Table of tellurium interstitials with defect formation energy and gap between filled and empty levels

For 10 tellurium interstitials I calculated the defect formation energy and gap between filled and empty levels with PBEsol, using GPAW, and collected the results in the table below.

```
crystal     crystal structure                                                                      defect  defect formation energy (eV)  gap between filled and empty levels (eV)
KLiTe                  P4/nmm  Te interstitial, +1.5% biaxial strain in the (001) plane, cell of 25 atoms                           1.5                                     1.535
Zn2BeHgTe4                 Pm                                           Te interstitial, cell of 33 atoms                           1.4                                     0.853
ZnTe                   P6_3mc                                           Te interstitial, cell of 37 atoms                           2.4                                     0.438
Cd2TeSe                 P-4m2                                           Te interstitial, cell of 33 atoms                           1.4                                     0.398
PbTe                rock salt                                           Te interstitial, cell of 33 atoms                           3.1                                     0.116
Al2TeC                    R3m                                           Te interstitial, cell of 29 atoms                           1.2                                     0.056
ReTeS                   F-43m                                           Te interstitial, cell of 25 atoms                           4.6                                     0.049
Hg2TeSe                   R3m                                           Te interstitial, cell of 29 atoms                           1.3                                     0.018
GeSnTe2                    Pm                                           Te interstitial, cell of 25 atoms                           2.3                                     0.000
SnPb4TeSe4                R3m                                           Te interstitial, cell of 31 atoms                           2.2                                     0.000
```

In this table I can't see any clear relation between gap between filled and empty levels and defect formation energy. In this set, the Te interstitial in ReTeS has the highest defect formation energy, 4.6 eV, and the Te interstitial in Al2TeC the lowest, 1.2 eV. All defects here are neutral. Their energies refer to atoms exchanged with the pure elements.